**Crystals that contain selenium: band gaps**

For 16 crystals that contain selenium, the table gives the band gaps as PBEsol+D3(BJ) calculations in GPAW yield them. All calculations start from structures that r2SCAN+D3(BJ) had already relaxed. The mean atomic mass does not come from the calculations but follows directly from the formula.

| crystal | structure | band gap (eV) | mean atomic mass (u) |
|---|---|---|---|
| Al2Ga4Se3S3 | Cm | 1.32 | 55.5 |
| Al2SeS | P3m1 | 1.14 | 41.2 |
| Ga4In2Se3S3 | Cm | 0.89 | 70.1 |
| Al2TeSe | P-6m2 | 0.87 | 65.1 |
| Bi2Se2O | P4/nmm | 0.68 | 118.4 |
| CuBiSeCl2 | Cmcm | 0.51 | 84.5 |
| GaIn5Se4S2 | Cm | 0.45 | 85.3 |
| In4Se3S | P-6m2 | 0.41 | 91.0 |
| Ga2TeSe | P-6m2 | 0.19 | 86.5 |
| In4Te2SeS | Cm | 0.18 | 103.2 |
| Bi5AsTe5Se4 | P3m1 | 0.15 | 138.2 |
| Sn2TeSe2S | Pm | 0.00 | 92.5 |
| Bi3Sb3Se4S2 | P3m1 | 0.00 | 114.4 |
| GaInTeSe2 | P3m1 | 0.00 | 94.0 |
| Ga2In2TeSe3 | P3m1 | 0.00 | 91.7 |
| In2TeSe | P-6m2 | 0.00 | 109.1 |

- Down one group of the periodic table, with only one element changing, the band gap falls at each step: Al2TeSe 0.87 eV, Ga2TeSe 0.19 eV, In2TeSe 0.00 eV.
- The mean atomic mass and the band gap mostly move in opposite directions in this table.
- Compare Bi2Se2O with Ga2In2TeSe3: the mean atomic mass of Bi2Se2O, 118.4 u, exceeds that of Ga2In2TeSe3, 91.7 u, yet the band gap of Bi2Se2O, 0.68 eV, is larger than the 0.00 eV of Ga2In2TeSe3.
- A further exception involves Bi5AsTe5Se4 and Sn2TeSe2S. The mean atomic mass of Bi5AsTe5Se4 is higher than that of Sn2TeSe2S (138.2 u versus 92.5 u), but the band gap of Bi5AsTe5Se4, at 0.15 eV, is larger than the 0.00 eV of Sn2TeSe2S.
- Of the crystals in the table, 3 contain aluminium. Their mean band gap is 1.11 eV, against 0.27 eV for the remainder.